Calculation of electron affinity, ionisation energy and band gap for films that contain aluminium

The table lists the electron affinity, ionisation energy and band gap of 15 films that contain aluminium, as calculated at the r2SCAN level with the unnamed plane-wave code. The geometries used were obtained from a preceding relaxation with PBE.

```
crystal             crystal structure    film  electron affinity (eV)  ionisation energy (eV)  band gap (eV)
AlInO3(11-20)                     R3m  11.5 Å                     4.6                     6.7          2.025
Al2O3(100)                       Pbcn  10.6 Å                     1.8                     6.4          4.655
Al2AsP(11-20)                     R3m   4.0 Å                     3.7                     6.1          2.439
Al5InN6(10-10)                   P31m   4.8 Å                     3.7                     5.8          2.102
AlAgTe2(11-20)                   R-3m   8.2 Å                     3.3                     5.8          2.457
Al5P3N2(11-20)                    R3m   7.2 Å                     3.8                     5.7          1.903
Al3InSb2P2(010)                    Cm   8.4 Å                     4.0                     5.4          1.378
Al2Ga2SbAs3(11-20)                R3m   8.3 Å                     4.0                     5.2          1.250
ScAlIn2N4(010)                     Cm   6.9 Å                     3.5                     5.1          1.556
AlGaPN(11-20)                     R3m   7.0 Å                     4.1                     5.0          0.918
GaAlSb2(11-20)                    R3m  13.2 Å                     4.0                     4.9          0.906
Al4SiC2(11-20)                   R-3m   3.6 Å                     3.6                     4.6          0.957
ScAlGaN3(010)                    C2/c   4.6 Å                     3.1                     4.2          1.075
Sc3Al2N5(010)                    Immm   4.4 Å                     2.3                     3.9          1.653
K2NaAlAs2(010)                   Ibam   7.6 Å                     1.0                     2.0          1.033
```

Among the crystals listed, the band gap is largest for Al2O3(100), at 4.655 eV, and smallest for GaAlSb2(11-20), at 0.906 eV. A higher ionisation energy is, in most cases, accompanied by a larger band gap. A departure from this tendency is seen for AlGaPN(11-20) and Sc3Al2N5(010). Although the ionisation energy of AlGaPN(11-20) (5.0 eV) is higher than that of Sc3Al2N5(010) (3.9 eV), its band gap is smaller, at 0.918 eV against 1.653 eV. For the 4 entries that contain gallium, the band gap averages 1.037 eV. The remaining entries average 2.014 eV.